The mean nearest-neighbour distance, electron affinity, ionisation energy and band gap of 10 films with (0001) faces that contain oxygen were calculated with PBE in Quantum ESPRESSO 7.5 and are tabulated below.

| crystal | crystal structure | film | mean nearest-neighbour distance (Å) | electron affinity (eV) | ionisation energy (eV) | band gap (eV) |
|---|---|---|---|---|---|---|
| InCu3O2(0001) | R-3m | 6.5 Å | 1.9386 | 3.815 | 4.71 | 0.895 |
| MgSiO3(0001) | R-3 | 9.2 Å | 1.8235 | 1.167 | 5.11 | 3.943 |
| ScInO3(0001) | R-3 | 4.8 Å | 2.0305 | 3.272 | 5.37 | 2.096 |
| Al2O3(0001) | R-3c | 4.4 Å | 1.7534 | 2.223 | 5.57 | 3.346 |
| MgSnO3(0001) | R-3 | 4.8 Å | 1.9535 | 2.589 | 5.60 | 3.015 |
| In2O3(0001) | R-3c | 12.3 Å | 2.1060 | 5.020 | 6.24 | 1.223 |
| Ga2O3(0001) | R-3c | 9.1 Å | 1.8992 | 4.205 | 6.83 | 2.627 |
| ZnSnO3(0001) | R-3 | 14.3 Å | 2.0158 | 5.145 | 6.87 | 1.724 |
| Mg2TiGeO6(0001) | – | 9 Å, Ge at the surface | 1.8435 | 3.758 | 7.20 | 3.447 |
| SiO2(0001) | P3_221 | 5.5 Å | 1.5808 | 4.855 | 8.28 | 3.423 |

A larger band gap tends to go with a smaller mean nearest-neighbour distance. The tendency does not hold for ScInO3(0001) and InCu3O2(0001): the band gap of ScInO3(0001) is larger (2.096 eV against 0.895 eV), while its mean nearest-neighbour distance is larger (2.0305 Å against 1.9386 Å). In2O3(0001) has the largest mean nearest-neighbour distance in the table, at 2.1060 Å, and SiO2(0001) the smallest, at 1.5808 Å.